# Calculated minimum direct gap and lattice parameter a of crystals of space group Pm-3m

We calculate the minimum direct gap and lattice parameter a of 7 crystals of space group Pm-3m with WC, using SIESTA, and collect the values in the table below. The mean atomic mass column derives from the formula of each crystal, not from the calculations.

```
crystal  minimum direct gap (eV)  mean atomic mass (u)  a (Å)
Sr3BiN                       0.2                    97   5.18
Sr3AsN                       0.4                    70   5.05
Sc3InN4                      0.6                    38   4.54
Al3InN4                      3.1                    31   4.27
Mg3CdO4                      2.9                    31   4.42
YAl3N4                       1.4                    28   4.37
ScAl3N4                      2.0                    23   4.20
```

- The table shows a tendency for the minimum direct gap to decrease as the lattice parameter a increases.
- Counter to this tendency, the minimum direct gap of Al3InN4 (3.1 eV) is larger than that of ScAl3N4 (2.0 eV), even though the lattice parameter a of Al3InN4 is larger (4.27 Å vs 4.20 Å).
- Averaged over the 3 crystals that contain aluminium, the minimum direct gap is 2.2 eV, compared with 1.0 eV for the rest.